For this exercise, the density, maximum atomic spin moment and mean nearest-neighbour distance of 11 crystals of three elements were calculated with PBE, using the unnamed plane-wave code, and collected in the table below. The mean atomic mass needed no calculation of the kind described above, since it followed from the formula alone. With PBE, calculated volumes are usually a little too large, so the densities came out slightly low.

| crystal | structure | density (g/cm³) | max. spin moment of an atom (μB) | mean nearest-neighbour distance (Å) | mean atomic mass (u) |
|---|---|---|---|---|---|
| AlCo2O4 | spinel | 4.9 | 2.7 | 1.872 | 29.8 |
| Cu4P2O9 | P-1 | 4.2 | 0.6 | 1.684 | 30.7 |
| Fe2NiB3 | Cmcm | 7.1 | 0.7 | 1.964 | 33.8 |
| Al4Co3Ni | Im-3m | 6.1 | 0.3 | 2.481 | 42.9 |
| NiPtF6 | R-3 | 6.0 | 1.6 | 1.979 | 46.0 |
| Fe7CoN2 | P4/mmm | 7.4 | 3.0 | 2.042 | 47.8 |
| GaMo4S8 | F-43m | 5.0 | 0.1 | 2.336 | 54.6 |
| MnFe6Co | I4/mmm | 8.2 | 2.3 | 2.455 | 56.1 |
| Mn3Fe3Sn2 | P-6m2 | 8.5 | 2.0 | 2.534 | 71.2 |
| MnFePt | I4mm | 12.5 | 3.1 | 2.605 | 102.0 |
| FeNi8Pt7 | Fmmm | 14.9 | 3.1 | 2.608 | 118.2 |

The largest mean nearest-neighbour distance in the table belonged to FeNi8Pt7, at 2.608 Å, while Cu4P2O9 had the smallest mean nearest-neighbour distance, at 1.684 Å. When the crystals were compared by mean nearest-neighbour distance and by mean atomic mass, a larger mean nearest-neighbour distance was mostly matched by a higher mean atomic mass. Comparing Al4Co3Ni with Fe7CoN2 gave a counterexample. The mean nearest-neighbour distance of Al4Co3Ni, 2.481 Å, was larger than that of Fe7CoN2, 2.042 Å, whereas its mean atomic mass, 42.9 u, was lower than the 47.8 u found for Fe7CoN2.